**Crystals of the CsCl type: elastic constants C44**

The numbers below are calculated, not measured: elastic constants C44 for 7 crystals of the CsCl type, obtained with WC in GPAW. Keep in mind that the mean atomic mass comes from the formula, not from the calculations.

| crystal | mean atomic mass (u) | C44 (GPa) |
|---|---|---|
| ZnCu | 64.5 | 95.6 |
| FePt | 125.5 | 94.1 |
| HfZn | 121.9 | 86.0 |
| ZnAg | 86.6 | 63.9 |
| ZnAu | 131.2 | 55.0 |
| LaZn | 102.1 | 38.4 |
| ZnIn | 90.1 | 2.7 |

Mean atomic mass and elastic constant C44 don't seem to be connected in any obvious way here. A clean example is ZnCu 95.6 GPa, ZnAg 63.9 GPa, ZnAu 55.0 GPa: one element runs down its group and the elastic constant C44 decreases steadily. Of all the entries, ZnIn has the lowest elastic constant C44 (2.7 GPa), while ZnCu has the highest (95.6 GPa).